For 10 crystals that contain cobalt the table gives formation energy and density of states near the Fermi level. The numbers were calculated with PBEsol, run in Quantum ESPRESSO.

```
crystal,formation energy (eV/atom),DOS within 0.2 eV of the Fermi level (states/eV per atom)
CoAuSiGe (Pmn2_1),-0.1059,0.4
CoNiSi2 (P2_1),-0.6110,0.4
FeCoNi2B4 (Pm),-0.3918,0.4
LiCo2Ge (Heusler),-0.2283,0.6
Co6WMo (P4/mmm),-0.0376,0.8
Cd2Fe3Co3C2 (P4mm),0.0945,0.9
CoCu2Ag (Pmm2),0.2846,0.9
Al4Co3 (C2/m),-0.2051,0.9
Fe4Co2NiPt (Cmmm),-0.0322,1.0
CoNi (R-3m),0.0061,1.1
```

A higher density of states near the Fermi level usually comes with a higher formation energy here, with some exceptions. Compare LiCo2Ge and CoAuSiGe. The density of states near the Fermi level of LiCo2Ge is higher (0.6 states/eV per atom against 0.4 states/eV per atom), but its formation energy is lower (-0.2283 eV/atom against -0.1059 eV/atom). CoCu2Ag has the highest formation energy in the table, 0.2846 eV/atom, while CoNiSi2 has the lowest, -0.6110 eV/atom.